Band gaps of crystals of space group I4/mmm

Calculations with r2SCANh in the unnamed plane-wave code gave band gaps for 6 crystals of space group I4/mmm, as tabulated below. All structures had been relaxed with PBEsol before these calculations. The mean atomic mass needs no calculation. It is fixed by the formula.

| crystal | band gap (eV) | mean atomic mass (u) |
|---|---|---|
| Mg3Zn2O5 | 3.8 | 28.37 |
| Mg3Zn2S5 | 1.7 | 36.40 |
| Hf2Pb3S7 | 1.4 | 100.25 |
| Zr2Pb3S7 | 1.2 | 85.71 |
| Mg3Zn2Se5 | 1.0 | 59.85 |
| Pb3Te2S | 0.7 | 151.48 |

- In most pairs of crystals, the one with the larger band gap has the lower mean atomic mass.
- An exception: Hf2Pb3S7 has a band gap of 1.4 eV against 1.0 eV for Mg3Zn2Se5, so the larger value, but a mean atomic mass of 100.25 u against 59.85 u, which is higher.
- Of all entries, Mg3Zn2O5 shows the largest band gap and Pb3Te2S the smallest: 3.8 eV against 0.7 eV.
- Down the group, band gap falls at each step: Mg3Zn2O5 3.8 eV, Mg3Zn2S5 1.7 eV, Mg3Zn2Se5 1.0 eV.
- The 3 crystals that contain lead have a mean band gap of 1.1 eV. The others average 2.2 eV.